Below you find the formation energy and mean nearest-neighbour distance of 11 crystals that contain hafnium. None of these values were measured. They were calculated with WC in SIESTA 5.4.2. Not every crystal here has been made. Some exist only on paper, and calculations of this kind cannot tell us which ones can be.

```
crystal,formation energy (eV/atom),mean nearest-neighbour distance (Å)
HfTi3O8 (Cmmm),-3.3903,1.9609
BaHf2PbO6 (P4/mmm),-3.2153,2.2335
Hf2N2O (I4/mmm),-2.4757,2.0164
ZrHfCd2O6 (P4/mmm),-2.2923,2.2025
Zr2Hf2TiN5 (R-3m),-2.1719,2.2262
ZrHfTi4N6 (Cm),-2.1329,2.1068
Hf4CN3 (Pm-3m),-1.9343,2.2672
Hf3Ta5N8 (Amm2),-1.6932,2.2089
HfTiSi (P6_3/mmc),-0.6155,2.6666
MgHfSi (P6_3/mmc),-0.1928,2.7199
HfZn3 (I4/mmm),-0.1729,2.7021
```

There is a tendency in the table. Crystals with a higher formation energy generally show a larger mean nearest-neighbour distance. It holds for most crystals, but not necessarily for all. Be careful with this trend. For ZrHfTi4N6, the formation energy is −2.1329 eV/atom and the mean nearest-neighbour distance is 2.1068 Å. For BaHf2PbO6, the formation energy is −3.2153 eV/atom and the mean nearest-neighbour distance is 2.2335 Å. Here the higher formation energy comes with a mean nearest-neighbour distance that is smaller. Take the 4 crystals that contain oxygen. Their formation energy averages −2.8434 eV/atom. The other crystals average −1.2734 eV/atom.